## Calculated values of density and volume per atom for crystals that contain arsenic

We calculate the density and volume per atom of 18 crystals that contain arsenic with MACE-MPA-0+D3(BJ) in MACE, and the table below gives the results. We take the mean atomic mass from the formula, not from the calculations.

| crystal | structure | mean atomic mass (u) | density (g/cm³) | volume per atom (Å³) |
|---|---|---|---|---|
| In3SbAs2 | Pm | 102.68 | 5.6 | 30.63 |
| Al2Ga3Sb4As | Cm | 82.51 | 5.0 | 27.50 |
| AlGaIn8As10 | Cm | 88.22 | 5.3 | 27.47 |
| AlIn2As3 | P3m1 | 80.23 | 5.0 | 26.51 |
| AlIn2As2P | Cm | 72.91 | 4.7 | 25.53 |
| Ga2In2As3P | Pm | 78.10 | 5.2 | 24.93 |
| Ga2InAs3 | C222_1 | 79.84 | 5.3 | 24.79 |
| Al2InAs3 | Imm2 | 65.59 | 4.5 | 24.44 |
| GaIn4As4N | Imm2 | 84.27 | 5.7 | 24.35 |
| Al3GaSbAs3 | Cm | 62.15 | 4.3 | 24.00 |
| La2AsN | Fd-3m | 91.69 | 6.7 | 22.84 |
| Ga5InAs3P3 | Pm | 65.09 | 4.8 | 22.37 |
| Al4As3P | Cm | 45.46 | 3.4 | 22.19 |
| Ga2AsP | P3m1 | 61.34 | 4.7 | 21.62 |
| AlInBAs2P | C222_1 | 55.57 | 4.5 | 20.57 |
| Ga3B2SbAs4 | R3m | 65.22 | 5.5 | 19.69 |
| AlAsO4 | I-4 | 27.65 | 2.8 | 16.64 |
| Zn2As2O7 | C2/m | 35.69 | 4.8 | 12.24 |

- The density tends to rise with the mean atomic mass: where the mean atomic mass is higher, the density is mostly higher too.
- The tendency does not hold for Al2Ga3Sb4As and Ga3B2SbAs4. Although Al2Ga3Sb4As has the higher mean atomic mass of the two, 82.51 u against 65.22 u, its density of 5.0 g/cm³ is lower than the 5.5 g/cm³ of Ga3B2SbAs4.
- The volume per atom of Al2Ga3Sb4As is 27.50 Å³, while that of Ga3B2SbAs4 is 19.69 Å³. This difference outweighs the heavier atoms of Al2Ga3Sb4As and makes it the less dense crystal.
- Of all entries, La2AsN shows the highest density (6.7 g/cm³) and AlAsO4 the lowest density (2.8 g/cm³).
- The mean density comes to 4.4 g/cm³ for the 9 crystals that contain aluminium and to 5.4 g/cm³ for the others.